**Computed mean nearest-neighbour distances: crystals that contain tungsten**

Using VASP with AM05, we computed mean nearest-neighbour distances for 10 crystals that contain tungsten. The values follow. Mean atomic masses come directly from the formulas, not from the calculations.

| crystal | structure | mean nearest-neighbour distance (Å) | mean atomic mass (u) |
|---|---|---|---|
| NbWO4 | P-42_1m | 1.9974 | 56.79 |
| WO3 | P4/nmm | 1.8319 | 57.96 |
| WS3 | ReO3 type | 2.3190 | 70.00 |
| ZrWN2 | Imm2 | 2.1776 | 75.77 |
| HfWN2 | P-3m1 | 2.2002 | 97.59 |
| WN | Cm | 2.0781 | 98.92 |
| W4N3 | I4/mmm | 2.1122 | 111.05 |
| WMo | P4/nmm | 2.7153 | 139.90 |
| TiTaW2 | P4mm | 2.7216 | 149.12 |
| IrW | Pmma | 2.7021 | 188.03 |

TiTaW2 shows the largest mean nearest-neighbour distance here (2.7216 Å), while WO3 shows the smallest (1.8319 Å). Where the mean atomic mass is higher, the mean nearest-neighbour distance is usually larger too.

One case against the tendency is WN versus WS3: mean atomic mass 98.92 u against 70.00 u, but mean nearest-neighbour distance 2.0781 Å against 2.3190 Å, so the mean nearest-neighbour distance of WN is smaller. In a further exception, the mean atomic mass of W4N3 is higher than that of HfWN2, 111.05 u against 97.59 u, while its mean nearest-neighbour distance is smaller, 2.1122 Å against 2.2002 Å.